Computed values of density and product of resistivity and mean free path for crystals of space group I4mm

The table below lists the density and product of resistivity and mean free path of 12 crystals of space group I4mm, as I calculated them with r2SCAN in the unnamed code.

```
crystal    density (g/cm³)  resistivity × mean free path (×10⁻¹⁶ Ω m²)
ZrHfAlN3             8.612                                      14.277
TiAlRu               6.631                                      33.204
HfNbVN3              9.536                                       7.263
SrMg2ZnIn            4.039                                      10.724
SrZn3Ga              5.848                                      12.108
TiAlCu               5.367                                      12.426
LaIrSi3              7.604                                      19.250
HfTaNbN3            12.332                                       8.296
TiTaNbN3             9.761                                       5.534
SnAs                 6.445                                      13.469
SnP                  5.557                                      12.558
LaRhGe3              7.691                                      19.847
```

There is no clear tendency linking the density with the product of resistivity and mean free path among these crystals. The product of resistivity and mean free path ranges from 5.534 ×10⁻¹⁶ Ω m² for TiTaNbN3 to 33.204 ×10⁻¹⁶ Ω m² for TiAlRu.